The table below lists the surface energy and mean nearest-neighbour distance of 9 films that contain phosphorus, all calculated with PET-OMAD-S in UPET.

| crystal | crystal structure | film | surface energy (J/m²) | mean nearest-neighbour distance (Å) |
|---|---|---|---|---|
| Nb2As3P(010) | Cm | 8.3 Å | 1.709 | 2.54 |
| Al2Ga3P5(11-20) | R3m | 7.8 Å | 0.933 | 2.33 |
| WP2(010) | Cmc2_1 | 11.2 Å | 1.444 | 2.27 |
| AlGa2SbP2(100) | I-4m2 | 4.1 Å | 0.623 | 2.34 |
| MoP(11-20) | NiAs type | 12.9 Å | 1.977 | 2.40 |
| NbAsP(100) | C2/m | 15.8 Å | 2.202 | 2.46 |
| GaInSbP(11-20) | R3m | 8.6 Å | 0.337 | 2.50 |
| Al2AsP(11-20) | R3m | 9.9 Å | 0.879 | 2.38 |
| TaP(11-20) | WC type | 11.5 Å | 2.594 | 2.49 |

The surface energy ranges from 0.337 J/m² for GaInSbP(11-20) up to 2.594 J/m² for TaP(11-20). The values give no clear sign that the surface energy depends on the mean nearest-neighbour distance here. A mean surface energy of 0.631 J/m² is found for the 3 crystals that contain gallium, against 1.801 J/m² for all other entries.